Distance to the site's neighbours and change in volume per atom for a set of point defects in crystals that contain indium

Using the unnamed code at the PBEsol level, we obtained the distance to the site's neighbours and change in volume per atom of 11 point defects in crystals that contain indium, as listed below.

| crystal | crystal structure | defect | mean distance to neighbours (Å) | change in volume (%) |
|---|---|---|---|---|
| In2AsN | R3m | Sn-doped, cell of 28 atoms | 2.36 | 0.659 |
| Ga3In2As5 | I-4m2 | Ge-doped, cell of 30 atoms | 2.52 | 1.002 |
| In6As5P | P3m1 | Se-doped, cell of 48 atoms | 2.74 | 0.671 |
| AlGaIn2P4 | Cm | Zn-doped, −2% biaxial strain in the (001) plane, cell of 32 atoms | 2.34 | 0.126 |
| InCuTe2 | I-42d | 25% Bi | 2.75 | 1.395 |
| Ga2InP3 | I-4m2 | Pb-doped, cell of 30 atoms | 2.66 | 1.552 |
| Mg2InAgS4 | I-42m | Bi-doped, cell of 40 atoms | 2.74 | 2.263 |
| Al2GaIn2P5 | R3m | Zn-doped, cell of 40 atoms | 2.34 | -1.516 |
| In7As6P | R3 | Pb-doped, cell of 28 atoms | 2.76 | 1.639 |
| InAuGe2N4 | I-4 | Zn-doped, cell of 32 atoms | 2.12 | -1.039 |
| AlIn5As2N4 | Cm | Si-doped, cell of 36 atoms | 1.86 | -2.391 |

At 2.76 Å, the distance to the site's neighbours of Pb-doped In7As6P is the largest in the table. That of Si-doped AlIn5As2N4, 1.86 Å, is the smallest. A larger distance to the site's neighbours is, for most entries, accompanied by a larger change in volume per atom. Exceptions do occur. Se-doped In6As5P has a larger distance to the site's neighbours than Pb-doped Ga2InP3 (2.74 Å against 2.66 Å), yet its change in volume per atom is smaller (0.671 % against 1.552 %). Averaged over the 3 crystals that contain nitrogen, the distance to the site's neighbours is 2.11 Å. The remaining ones average 2.61 Å. Although their distances to the site's neighbours are almost equal, 2.36 Å for Sn-doped In2AsN and 2.34 Å for Zn-doped Al2GaIn2P5, the changes in volume per atom differ markedly: 0.659 % against -1.516 %.